Crystals with the cubic perovskite structure that contain oxygen compared by density, elastic constant C12, Debye temperature and shear modulus

This table covers 15 crystals with the cubic perovskite structure that contain oxygen. Their density, elastic constant C12, Debye temperature and shear modulus were calculated in CP2K at the PBE level.

| crystal | density (g/cm³) | C12 (GPa) | elastic Debye temperature (K) | shear modulus (GPa) |
|---|---|---|---|---|
| MgTiO3 | 3.514 | 104.8 | 745.9 | 89.6 |
| ZrGeO3 | 4.955 | 82.9 | 509.1 | 67.8 |
| CaSnO3 | 5.063 | 66.1 | 558.6 | 82.1 |
| ZrSnO3 | 5.842 | 87.3 | 486.7 | 75.1 |
| BaTiO3 | 5.870 | 101.7 | 598.1 | 107.9 |
| BaNbO3 | 6.484 | 95.3 | 513.7 | 91.7 |
| BaSnO3 | 6.800 | 64.1 | 479.7 | 87.0 |
| BaMoO3 | 6.836 | 115.4 | 502.0 | 89.5 |
| CaTaO3 | 6.961 | 87.1 | 431.4 | 63.4 |
| HfGeO3 | 7.320 | 85.6 | 457.1 | 78.7 |
| PbZrO3 | 7.764 | 87.6 | 432.9 | 79.4 |
| SrTaO3 | 7.931 | 90.1 | 461.4 | 85.6 |
| PbTiO3 | 7.990 | 118.4 | 485.2 | 92.3 |
| SnPbO3 | 8.702 | 79.4 | 411.7 | 79.2 |
| AgWO3 | 9.395 | 122.2 | 383.5 | 64.3 |

As the Debye temperature rises, the density mostly drops, though not in every case. PbTiO3 runs against this trend: its Debye temperature is higher than that of CaTaO3 (485.2 K against 431.4 K), yet its density, at 7.990 g/cm³, is higher than the 6.961 g/cm³ of CaTaO3.